# Change in volume per atom and maximum gap near the Fermi level of point defects in crystals that contain boron

For 13 point defects in crystals that contain boron, the change in volume per atom and maximum gap near the Fermi level shown below come from calculations with PBE, run in VASP 6.6.1.

```
crystal	crystal structure	defect	change in volume (%)	max. gap near the Fermi level (eV)
BN	zinc blende	12.5% Zn	11.20	3.51
AlGaB4N6	P3m1	25% Si	7.56	2.17
AlB2N3	Imm2	S-doped, cell of 30 atoms	4.62	2.26
B6As	R-3m	Si-doped, cell of 28 atoms	3.90	2.03
AlB4N5	R3m	6.25% Si	2.57	2.50
AlGa4B3N8	Pmm2	Cd-doped, cell of 32 atoms	2.50	2.13
Mg2B2O5	P-1	12.5% Ga	2.49	2.84
ScBO3	R-3c	Ge-doped, cell of 40 atoms	2.30	2.42
B2Te5	I4/m	Si-doped, cell of 28 atoms	1.37	0.64
AlBP2	Pm	S-doped, cell of 24 atoms	1.10	0.30
Al2GaBP4	Pm	As-doped, cell of 32 atoms	0.87	0.83
Ga2BP3	Pm	Ge-doped, cell of 24 atoms	-0.22	0.77
BAs	wurtzite	S-doped, cell of 36 atoms	-0.79	0.93
```

Looking at change in volume per atom alone, BN with 12.5% Zn leads with 11.20 %, and S-doped BAs trails with −0.79 %. By and large, the larger the maximum gap near the Fermi level, the larger the change in volume per atom. Not every pair fits. With a maximum gap near the Fermi level of 2.84 eV, Mg2B2O5 with 12.5% Ga is ahead of AlGaB4N6 with 25% Si at 2.17 eV, but its change in volume per atom of 2.49 % is smaller than the 7.56 % of AlGaB4N6 with 25% Si. Ge-doped ScBO3 and Si-doped B6As break the pattern too: Ge-doped ScBO3 has the larger maximum gap near the Fermi level of the two (2.42 eV against 2.03 eV), yet its change in volume per atom of 2.30 % is smaller than the 3.90 % of Si-doped B6As. Take AlGaB4N6 with 25% Si and Cd-doped AlGa4B3N8. Their maximum gaps near the Fermi level almost coincide at 2.17 eV and 2.13 eV, but their changes in volume per atom, 7.56 % and 2.50 %, are clearly apart.